# Formation energy and longitudinal speed of sound across crystals that contain aluminium

The table lists the formation energy and longitudinal speed of sound of 10 crystals that contain aluminium, calculated with PBE in VASP.

```
crystal       structure  formation energy (eV/atom)  longitudinal speed of sound (km/s)
TiAl2Pt         Heusler                      -0.618                               5.115
YAlIn2N4           Cmmm                      -0.469                               6.558
ScAlN2              R3m                      -1.389                               8.460
TiAlCo2          P4/mmm                      -0.540                               6.741
AlGa2Sb2As         Imm2                      -0.217                               4.374
SrTiAl2O6        P4/mmm                      -2.612                               8.527
Hf2AlGa            Cmmm                      -0.364                               4.330
Al2SbP             P3m1                      -0.304                               5.611
ZnAl4CdO8         F-43m                      -2.518                               7.760
AlAs        zinc blende                      -0.488                               5.786
```

At 8.527 km/s, the longitudinal speed of sound of SrTiAl2O6 is the highest in the set. Hf2AlGa has the lowest, 4.330 km/s. Crystals with a higher longitudinal speed of sound mostly have a lower formation energy. The trend fails for YAlIn2N4 against TiAl2Pt: YAlIn2N4 leads in longitudinal speed of sound (6.558 km/s against 5.115 km/s), but its formation energy is higher (-0.469 eV/atom against -0.618 eV/atom). ScAlN2 and SrTiAl2O6 share almost the same longitudinal speed of sound (8.460 km/s, 8.527 km/s) and still differ clearly in formation energy (-1.389 eV/atom, -2.612 eV/atom).